8 crystals that contain zinc with their formation energy, mean nearest-neighbour distance and density, calculated with MACE-MPA-0 in MACE. Mean atomic mass: from the formula, not from the calculations.

| crystal | structure | formation energy (eV/atom) | mean nearest-neighbour distance (Å) | mean atomic mass (u) | density (g/cm³) |
|---|---|---|---|---|---|
| TiZn2Pd | Heusler | -0.38 | 2.679 | 71.3 | 8.0 |
| ZnAg2O4 | I4_1/a | -0.45 | 2.043 | 49.3 | 6.8 |
| ZnCdGeO4 | Pmc2_1 | -1.51 | 2.002 | 44.9 | 6.7 |
| Zn2Cd2GeSn3O12 | R3 | -1.61 | 2.038 | 48.8 | 6.6 |
| Zn4CdTe5 | I-4m2 | -0.49 | 2.710 | 101.2 | 5.4 |
| MgZn2TeSe2 | Cmc2_1 | -0.81 | 2.551 | 73.4 | 4.5 |
| Zn3Be2Se4S | R3m | -0.72 | 2.319 | 56.2 | 4.5 |
| CaZn2 | P6/mmm | -0.29 | 2.803 | 56.9 | 4.3 |

On the whole, the larger the mean nearest-neighbour distance, the higher the formation energy. MgZn2TeSe2 and ZnAg2O4 go against this. MgZn2TeSe2 has the larger mean nearest-neighbour distance (2.551 Å against 2.043 Å) but a lower formation energy (-0.81 eV/atom against -0.45 eV/atom).